All entries are calculated values: the change in volume per atom, substitution energy and distance to the site's neighbours of 7 antimony-doped crystals, computed with MACE-MPA-0 using MACE.

| crystal | crystal structure | defect | change in volume (%) | substitution energy (eV) | mean distance to neighbours (Å) |
|---|---|---|---|---|---|
| CsLaS2 | R-3m | Sb-doped, cell of 28 atoms | 2.35 | 3.07 | 3.2155 |
| GeSn2Te4 | P-1 | Sb-doped, cell of 35 atoms | 0.39 | 0.19 | 3.0960 |
| Mg3TeSeS | P3m1 | Sb-doped, cell of 24 atoms | 2.61 | 3.57 | 2.8990 |
| Mg2SeS | R3m | Sb-doped, cell of 28 atoms | 1.84 | 3.52 | 2.8388 |
| Si5Ge6Sn | C2 | Sb-doped, cell of 48 atoms | -0.16 | -0.07 | 2.6379 |
| Si2N2O | Cmc2_1 | Sb-doped, cell of 30 atoms | 3.49 | 5.83 | 2.0466 |
| SiO2 | P3_221 | Sb-doped, cell of 27 atoms | 6.32 | 5.85 | 2.0146 |

A higher substitution energy is, for most entries, accompanied by a larger change in volume per atom. Sb-doped Mg2SeS and Sb-doped CsLaS2 run counter to this tendency. With 3.52 eV, Sb-doped Mg2SeS has a higher substitution energy than Sb-doped CsLaS2 with 3.07 eV, but a smaller change in volume per atom: 1.84 % compared with 2.35 %.

The largest change in volume per atom in the table belongs to Sb-doped SiO2 (6.32 %), the smallest change in volume per atom to Sb-doped Si5Ge6Sn (-0.16 %). Sb-doped Si2N2O and Sb-doped SiO2 have nearly the same substitution energy (5.83 eV and 5.85 eV) but clearly different changes in volume per atom (3.49 % and 6.32 %).

Defect energies are for neutral defects, with atoms exchanged with the pure elements.